## Crystals of space group P6_3/mmc: basal-plane product of resistivity and mean free path, mean nearest-neighbour distance and formation energy

We have now calculated the basal-plane product of resistivity and mean free path, mean nearest-neighbour distance and formation energy for 7 crystals of space group P6_3/mmc, using PBE+D3(BJ) in VASP, and the results are collected in the table.

```
crystal  basal-plane product of resistivity and mean free path (×10⁻¹⁶ Ω m²)  mean nearest-neighbour distance (Å)  formation energy (eV/atom)
TaSe2                                                                 12.391                                 2.60                       -0.80
VS2                                                                   17.623                                 2.34                       -0.99
NbSe2                                                                 11.989                                 2.59                       -0.86
VSe2                                                                  37.623                                 2.48                       -0.69
NbS2                                                                  10.816                                 2.47                       -1.17
TaTe2                                                                 14.383                                 2.79                       -0.32
TaS2                                                                  11.054                                 2.47                       -1.16
```

TaTe2 comes out on top for formation energy with -0.32 eV/atom, while NbS2 sits at the bottom with -1.17 eV/atom. As a rough rule here, the higher the formation energy, the larger the mean nearest-neighbour distance.

A case that breaks the pattern is VS2 next to NbS2. Its formation energy is higher, -0.99 eV/atom compared with -1.17 eV/atom, and still its mean nearest-neighbour distance is smaller, 2.34 Å compared with 2.47 Å. The series VS2 -0.99 eV/atom, NbS2 -1.17 eV/atom, TaS2 -1.16 eV/atom changes one element down a group, but the formation energy goes up at some steps and down at others. Splitting the table, we find a mean formation energy of -1.11 eV/atom for the 3 crystals that contain sulfur and -0.67 eV/atom for the others.